The table lists the Poisson's ratio, maximum zone-centre phonon frequency without LO shift and lattice parameter a of 10 crystals with the rock-salt structure, calculated with MACE-MPA-0 in MACE.

| crystal | Poisson's ratio | max. phonon at Γ, no LO shift (cm⁻¹) | a (Å) |
|---|---|---|---|
| TiC | 0.20 | 461 | 4.3325 |
| AlN | 0.16 | 412 | 4.0464 |
| HfC | 0.21 | 387 | 4.6506 |
| ZrC | 0.22 | 359 | 4.7292 |
| ScN | 0.17 | 288 | 4.5164 |
| ThS | 0.33 | 276 | 5.7237 |
| LaS | 0.29 | 226 | 5.8776 |
| YSb | 0.25 | 145 | 6.2192 |
| GaN | 0.26 | 137 | 4.2645 |
| ThC | 0.30 | 71 | 5.3424 |

- The highest Poisson's ratio in the table is found for ThS (0.33), the lowest for AlN (0.16).
- For most crystals in the table, a higher Poisson's ratio is accompanied by a lower maximum zone-centre phonon frequency without LO shift.
- An exception to this tendency is ThS: its Poisson's ratio is higher than that of GaN (0.33 against 0.26), yet its maximum zone-centre phonon frequency without LO shift is higher (276 cm⁻¹ against 137 cm⁻¹).
- For the series TiC 0.20, ZrC 0.22, HfC 0.21, where only one element changes down its group, the Poisson's ratio is not found to vary monotonically.
- Of the crystals listed, 3 contain nitrogen. Their mean Poisson's ratio is 0.20, against 0.26 for the remaining entries.